## Poisson's ratio, elastic constant C44 and volume per atom calculated for crystals that contain silver

Listed here are 10 crystals that contain silver together with their Poisson's ratio, elastic constant C44 and volume per atom, which were obtained from PET-OMat-S calculations in UPET.

| crystal | structure | Poisson's ratio | C44 (GPa) | volume per atom (Å³) |
|---|---|---|---|---|
| NbVAg2O6 | R3 | 0.4259 | 13 | 12.157 |
| InAg2Au | P4/mmm | 0.4109 | 21 | 18.958 |
| In2NiAgAu | P3m1 | 0.3958 | 31 | 19.584 |
| Ta2Ag | CdI2 type | 0.3915 | 31 | 18.190 |
| Mg3Ag2S4 | P-43m | 0.3668 | 17 | 22.711 |
| Cu3Ag | Cu3Au type | 0.3597 | 58 | 13.313 |
| YAg3B | Pm-3m | 0.3558 | 18 | 18.003 |
| Ni3AgN | Pm-3m | 0.3475 | 55 | 11.145 |
| Zn2AlAgS4 | I-42m | 0.3235 | 36 | 20.905 |
| Al3CoAg | P3m1 | 0.2657 | 64 | 15.601 |

Crystals with a higher Poisson's ratio tend to have a lower elastic constant C44. Compared with YAg3B, In2NiAgAu has a higher Poisson's ratio (0.3958 vs. 0.3558) and still a higher elastic constant C44 (31 GPa vs. 18 GPa), contrary to the trend. Of all entries, NbVAg2O6 has the lowest elastic constant C44 at 13 GPa, whereas Al3CoAg reaches 64 GPa, the highest elastic constant C44 listed.